**Crystals that contain arsenic and their mean nearest-neighbour distance, elastic constant C11 and elastic constant C44**

Calculations with PBE, run in CP2K, provide the mean nearest-neighbour distance, elastic constant C11 and elastic constant C44 of the 12 crystals that contain arsenic listed below.

| crystal | structure | mean nearest-neighbour distance (Å) | C11 (GPa) | C44 (GPa) |
|---|---|---|---|---|
| InAs | rock salt | 2.88 | 128 | 15 |
| CdAs2O6 | P-31m | 1.93 | 281 | 34 |
| CdSnAs2 | I-42d | 2.68 | 67 | 28 |
| LaRu4As12 | Im-3 | 2.52 | 233 | 67 |
| PdAs2 | Pa-3 | 2.49 | 215 | 38 |
| PtAs2 | Pa-3 | 2.48 | 288 | 66 |
| SnAs | rock salt | 2.92 | 143 | 27 |
| NbAs | NiAs type | 2.64 | 201 | 179 |
| Bi4As | I4/mmm | 3.23 | 39 | 14 |
| CdGeAs2 | I-42d | 2.54 | 80 | 36 |
| KAsS2 | R-3m | 2.77 | 90 | 29 |
| In2AsP | R3m | 2.62 | 95 | 24 |

The elastic constant C11 is highest for PtAs2, with 288 GPa, and lowest for Bi4As, with 39 GPa. As a rule, those crystals whose mean nearest-neighbour distance is larger have an elastic constant C11 that is lower. Not every pair follows the trend. SnAs, whose mean nearest-neighbour distance is larger than that of CdGeAs2 (2.92 Å versus 2.54 Å), has an elastic constant C11 of 143 GPa, which is higher than the 80 GPa found for CdGeAs2. InAs and CdSnAs2 also run against the tendency: the mean nearest-neighbour distance is larger for InAs, at 2.88 Å compared with 2.68 Å, while the elastic constant C11 of InAs, 128 GPa, is higher than that of CdSnAs2, 67 GPa.